Table of formation energy, maximum atomic spin moment and volume per atom for crystals that contain manganese

This table reports calculated formation energy, maximum atomic spin moment and volume per atom for 12 crystals that contain manganese. The calculations were made with PBE in VASP. The mean atomic mass in the table is not a result of the calculations but follows from the chemical formula.

| crystal | formation energy (eV/atom) | max. spin moment of an atom (μB) | mean atomic mass (u) | volume per atom (Å³) |
|---|---|---|---|---|
| SrMn12Fe (Fm-3c) | 0.23 | 0.0 | 57 | 12.5 |
| Y2Mn12GaGe11 (P6mm) | −0.30 | 2.1 | 66 | 14.6 |
| Sr4Mn5As5 (Amm2) | −0.45 | 3.8 | 71 | 23.1 |
| Ba3Mn4Si16 (I4/mmm) | −0.07 | 1.6 | 47 | 18.3 |
| Mg2Mn5GeC2 (P4/mbm) | 0.01 | 1.7 | 42 | 11.4 |
| Na7Mn2Sb5 (P2_1/m) | −0.26 | 3.5 | 63 | 27.0 |
| Mn3CoTe4 (P-3m1) | −0.07 | 3.8 | 92 | 21.5 |
| Mn2Fe2Pt11Ge5 (R-3m) | −0.18 | 3.7 | 137 | 15.4 |
| Ca2Mn3Ni9As7 (P-6) | −0.49 | 3.2 | 62 | 14.2 |
| Mn9Zn7Sb8 (Fm-3m) | 0.01 | 2.6 | 80 | 17.8 |
| MnNi4Pd2Pt (Pmmm) | −0.07 | 3.6 | 87 | 13.0 |
| MnCu2Rh2 (P4/mmm) | 0.04 | 3.3 | 78 | 13.2 |

The table shows a general trend of larger maximum atomic spin moments in crystals with higher mean atomic masses. Compared with Na7Mn2Sb5, Mn9Zn7Sb8 has a higher mean atomic mass, 80 u against 63 u. Its maximum atomic spin moment, however, is smaller: 2.6 μB for Mn9Zn7Sb8 and 3.5 μB for Na7Mn2Sb5. MnNi4Pd2Pt and Sr4Mn5As5 also depart from the tendency. Although the mean atomic mass of MnNi4Pd2Pt is higher, at 87 u compared with 71 u for Sr4Mn5As5, its maximum atomic spin moment (3.6 μB) is smaller than that of Sr4Mn5As5 (3.8 μB).

These calculations say nothing about whether every crystal listed can be made, and some exist only on paper.